Computed density of states near the Fermi level, outward shift of the neighbours and maximum shift of a host atom for a set of point defects in crystals that contain silicon

The following table gathers calculated values of the density of states near the Fermi level, outward shift of the neighbours and maximum shift of a host atom for 14 point defects in crystals that contain silicon. All of them come from r2SCAN calculations carried out in VASP 6.6.1.

```json
[
  {"crystal": "Si2GeC", "crystal structure": "Cmm2", "defect": "C vacancy (site 2 of 2), cell of 31 atoms", "DOS within 0.4 eV of the Fermi level (states/eV per atom)": 0.09, "mean outward shift of neighbours (Å)": 0.110, "max. shift of a host atom (Å)": 0.6},
  {"crystal": "Hf5Si2C3", "crystal structure": "R-3m", "defect": "Si vacancy, cell of 29 atoms", "DOS within 0.4 eV of the Fermi level (states/eV per atom)": 0.31, "mean outward shift of neighbours (Å)": -0.022, "max. shift of a host atom (Å)": 0.1},
  {"crystal": "PdSi", "crystal structure": "Pnma", "defect": "Si-on-Pd antisite, cell of 32 atoms", "DOS within 0.4 eV of the Fermi level (states/eV per atom)": 0.31, "mean outward shift of neighbours (Å)": 0.029, "max. shift of a host atom (Å)": 0.1},
  {"crystal": "Zr4Co7Si6", "crystal structure": "Im-3m", "defect": "Si-on-Co antisite (6-fold site), cell of 34 atoms", "DOS within 0.4 eV of the Fermi level (states/eV per atom)": 0.63, "mean outward shift of neighbours (Å)": 0.081, "max. shift of a host atom (Å)": 0.1},
  {"crystal": "TiSi2", "crystal structure": "Cmcm", "defect": "Ti vacancy, cell of 29 atoms", "DOS within 0.4 eV of the Fermi level (states/eV per atom)": 0.26, "mean outward shift of neighbours (Å)": -0.091, "max. shift of a host atom (Å)": 0.2},
  {"crystal": "TiNbMoSi6", "crystal structure": "P2", "defect": "Mo vacancy, cell of 35 atoms", "DOS within 0.4 eV of the Fermi level (states/eV per atom)": 0.30, "mean outward shift of neighbours (Å)": -0.048, "max. shift of a host atom (Å)": 0.1},
  {"crystal": "Ti3TaSi4", "crystal structure": "Pmmm", "defect": "Si-on-Ti antisite (site 2 of 3), cell of 32 atoms", "DOS within 0.4 eV of the Fermi level (states/eV per atom)": 0.51, "mean outward shift of neighbours (Å)": 0.039, "max. shift of a host atom (Å)": 0.3},
  {"crystal": "ZrSi2", "crystal structure": "Cmcm", "defect": "Si vacancy (next to 2 Si and 6 Zr), cell of 29 atoms", "DOS within 0.4 eV of the Fermi level (states/eV per atom)": 0.24, "mean outward shift of neighbours (Å)": -0.043, "max. shift of a host atom (Å)": 0.3},
  {"crystal": "WMoSi3Ge", "crystal structure": "P4mm", "defect": "Ge-on-Mo antisite, cell of 24 atoms", "DOS within 0.4 eV of the Fermi level (states/eV per atom)": 0.28, "mean outward shift of neighbours (Å)": 0.062, "max. shift of a host atom (Å)": 0.1},
  {"crystal": "Si3C", "crystal structure": "P3m1", "defect": "C vacancy (site 1 of 2), cell of 31 atoms", "DOS within 0.4 eV of the Fermi level (states/eV per atom)": 0.14, "mean outward shift of neighbours (Å)": 0.281, "max. shift of a host atom (Å)": 0.7},
  {"crystal": "CoIrSi4", "crystal structure": "P4/mmm", "defect": "Si-on-Co antisite, cell of 24 atoms", "DOS within 0.4 eV of the Fermi level (states/eV per atom)": 0.24, "mean outward shift of neighbours (Å)": 0.171, "max. shift of a host atom (Å)": 0.2},
  {"crystal": "Si3Sn", "crystal structure": "C2/m", "defect": "Sn-on-Si antisite (site 2 of 3), cell of 32 atoms", "DOS within 0.4 eV of the Fermi level (states/eV per atom)": 0.14, "mean outward shift of neighbours (Å)": 0.155, "max. shift of a host atom (Å)": 0.2},
  {"crystal": "NiSi", "crystal structure": "Pnma", "defect": "Si vacancy, cell of 31 atoms", "DOS within 0.4 eV of the Fermi level (states/eV per atom)": 0.27, "mean outward shift of neighbours (Å)": 0.007, "max. shift of a host atom (Å)": 0.1},
  {"crystal": "Ti2SiGe", "crystal structure": "Pmmm", "defect": "Ge-on-Si antisite, cell of 32 atoms", "DOS within 0.4 eV of the Fermi level (states/eV per atom)": 0.56, "mean outward shift of neighbours (Å)": 0.031, "max. shift of a host atom (Å)": 0.1}
]
```

There is a general tendency for the maximum shift of a host atom to be smaller where the density of states near the Fermi level is higher. One exception is the Si-on-Ti antisite in Ti3TaSi4: its density of states near the Fermi level of 0.51 states/eV per atom is higher than that of the Si vacancy in NiSi (0.27 states/eV per atom), but its maximum shift of a host atom, 0.3 Å, is larger than the 0.1 Å of the Si vacancy in NiSi.